Here are 13 crystals of space group P-6m2. For each one we give the elastic constant C11, elastic constant C33 and bulk modulus, calculated with PET-MAD-S 1.6+D3(BJ) in UPET 0.3.1.

<table>
<tr><th>crystal</th><th>C11 (GPa)</th><th>C33 (GPa)</th><th>bulk modulus (GPa)</th></tr>
<tr><td>InTe</td><td>56.12</td><td>38</td><td>25.6</td></tr>
<tr><td>GaTlTeSe</td><td>66.18</td><td>43</td><td>28.3</td></tr>
<tr><td>InSe</td><td>69.36</td><td>39</td><td>29.1</td></tr>
<tr><td>GaInTeSe</td><td>72.62</td><td>36</td><td>27.3</td></tr>
<tr><td>Y5AlAs6</td><td>81.40</td><td>161</td><td>61.6</td></tr>
<tr><td>Ga2TeSe</td><td>84.30</td><td>24</td><td>26.3</td></tr>
<tr><td>GaInSeS</td><td>87.91</td><td>38</td><td>32.5</td></tr>
<tr><td>Y5AlP6</td><td>91.02</td><td>168</td><td>69.0</td></tr>
<tr><td>Al4Se3S</td><td>104.86</td><td>34</td><td>32.0</td></tr>
<tr><td>Ga4Se3S</td><td>105.07</td><td>44</td><td>35.8</td></tr>
<tr><td>Ga2SeS</td><td>109.12</td><td>43</td><td>35.9</td></tr>
<tr><td>WTeSe</td><td>142.99</td><td>37</td><td>38.6</td></tr>
<tr><td>GaBN2</td><td>390.19</td><td>17</td><td>92.6</td></tr>
</table>

Compare the elastic constant C11 with the bulk modulus. On the whole, a higher elastic constant C11 comes with a higher bulk modulus. Compare Al4Se3S with Y5AlAs6. The elastic constant C11 is 104.86 GPa for Al4Se3S and 81.40 GPa for Y5AlAs6. By the tendency, you would expect the opposite of what we find: the bulk modulus of Al4Se3S is lower, 32.0 GPa against 61.6 GPa.